For 7 crystals of space group P-6m2, the density, electron mean free path at 300 K, basal-plane Drude plasma energy and c-axis product of resistivity and mean free path were calculated with r2SCAN using the unnamed code. The results are given in the table below.

| crystal | density (g/cm³) | electron mean free path at 300 K (nm) | basal-plane Drude plasma energy (eV) | c-axis product of resistivity and mean free path (×10⁻¹⁶ Ω m²) |
|---|---|---|---|---|
| Au3Pt | 19.28 | 23.93 | 7.8 | 12.8 |
| TaRuGe | 12.87 | 4.06 | 5.1 | 6.2 |
| RuMoGe | 10.30 | 10.58 | 5.0 | 16.2 |
| Nb2MoN3 | 8.45 | 4.12 | 4.3 | 16.6 |
| W2SiB | 12.99 | 2.53 | 4.1 | 8.4 |
| Mo2SiC | 7.72 | 6.96 | 3.5 | 10.6 |
| SrCdSi | 4.66 | 5.13 | 3.1 | 42.6 |

The density tended to be higher where the basal-plane Drude plasma energy was higher, with some exceptions. An exception was RuMoGe, whose basal-plane Drude plasma energy of 5.0 eV exceeded the 4.1 eV of W2SiB, while its density of 10.30 g/cm³ was lower than the 12.99 g/cm³ of W2SiB. The density was highest for Au3Pt (19.28 g/cm³) and lowest for SrCdSi (4.66 g/cm³). Grouping the crystals showed that the 3 that contain silicon had an average density of 8.46 g/cm³, while the remaining ones had an average of 12.72 g/cm³.